**Density of states near the Fermi level and lattice parameter a for crystals of space group I4/mmm that contain carbon**

I calculated the density of states near the Fermi level and lattice parameter a of 7 crystals of space group I4/mmm that contain carbon with LDA, using GPAW 26.7.0, and put the results in the table below.

| crystal | DOS within 0.2 eV of the Fermi level (states/eV per atom) | a (Å) |
|---|---|---|
| Ta2VC3 | 0.39 | 3.0620 |
| Zr2TiC3 | 0.14 | 3.2077 |
| Zr2TaC3 | 0.24 | 3.2210 |
| Zr2HfC3 | 0.14 | 3.2631 |
| ScZr2C3 | 0.32 | 3.2639 |
| YC2 | 0.25 | 3.5838 |
| LaC2 | 0.33 | 3.8612 |

LaC2 has the largest lattice parameter a in the table at 3.8612 Å, and Ta2VC3 has the smallest lattice parameter a at 3.0620 Å. In this set, the lattice parameter a and the density of states near the Fermi level don't seem to be connected in any obvious way. Zr2HfC3 and ScZr2C3 are a good example that a similar lattice parameter a doesn't mean a similar density of states near the Fermi level. The lattice parameter a values are 3.2631 Å and 3.2639 Å, the density of states near the Fermi level values 0.14 states/eV per atom and 0.32 states/eV per atom.